Results for films that contain magnesium: band gap, electron affinity and mean nearest-neighbour distance

For 12 films that contain magnesium we calculated band gap, electron affinity and mean nearest-neighbour distance with r2SCAN, using VASP, and collected the results in the table.

| crystal | crystal structure | film | band gap (eV) | electron affinity (eV) | mean nearest-neighbour distance (Å) |
|---|---|---|---|---|---|
| Mg2Sn(110) | antifluorite | 11.9 Å | 0.22 | 3.707 | 2.893 |
| MgTe(110) | rock salt | 8.4 Å | 1.35 | 3.716 | 2.781 |
| Mg2Si(111) | antifluorite | 11.0 Å | 0.81 | 2.587 | 2.704 |
| MgSnPbSe3(11-20) | P3m1 | 6.2 Å | 0.64 | 4.026 | 2.652 |
| MgZnTe2(11-20) | R3m | 8.8 Å | 2.61 | 3.180 | 2.647 |
| MgPbS2(010) | Pmmn | 17.1 Å | 1.77 | 2.942 | 2.616 |
| MgS2(11-20) | R-3m | 3.9 Å | 2.12 | 3.788 | 2.197 |
| MgSb2O6(100) | P4_2/mnm | 9.4 Å | 2.30 | 6.298 | 1.959 |
| Mg2Ge3O8(100) | C2/m | 9.7 Å | 3.96 | 1.682 | 1.883 |
| MgTi2O5(001) | Cmcm | 15.0 Å | 2.69 | 3.652 | 1.860 |
| MgSiO3(0001) | R-3 | 13.7 Å | 4.57 | 0.625 | 1.806 |
| Mg3BN3(110) | P4/mmm | 6.5 Å | 0.99 | 2.979 | 1.742 |

There is a tendency for the band gap to be smaller in crystals whose mean nearest-neighbour distance is larger. The tendency does not hold for MgZnTe2(11-20) and Mg3BN3(110). The mean nearest-neighbour distance of MgZnTe2(11-20) is larger, at 2.647 Å against 1.742 Å, but its band gap is larger: 2.61 eV against 0.99 eV.